For 16 crystals that contain oxygen, the band gaps were calculated at the PBEsol level in SIESTA 5.4.2. The results are tabulated below. All calculations used structures previously relaxed at the r2SCAN level. The mean atomic mass listed was obtained from the formula of each crystal.

```
crystal           structure  band gap (eV)  mean atomic mass (u)
Si3CO8                 P3m1           5.19                 18.69
ZrHfO4                 Pmmn           4.13                 55.62
YTaO4                  P2/c           3.94                 55.64
LaYMgO4                Aem2           3.78                 45.16
LaLu2AlO6            Pmn2_1           3.40                 61.18
Ta8Ag2O21              C2/m           2.26                 64.49
Ta2O5                  Pmmn           2.19                 63.13
B6O                    R-3m           1.84                 11.55
Cd2As2O7               C2/m           1.70                 44.24
TaNbV2O10                Pm           1.65                 38.27
Mg4Cd3O7               C2/m           0.97                 39.03
Zr3O                   R-3c           0.00                 72.42
Ca3SiO                Pm-3m           0.00                 32.86
BaWO3      cubic perovskite           0.00                 73.83
Hf3NbO8                Cmmm           0.00                 63.03
Ti2AlAuO6            P4/mmm           0.00                 41.57
```

The mean atomic mass of Ta2O5 (63.13 u) was close to that of Hf3NbO8 (63.03 u), while the band gap differed markedly, at 2.19 eV and 0.00 eV. No clear relation between the mean atomic mass and the band gap was found in this table.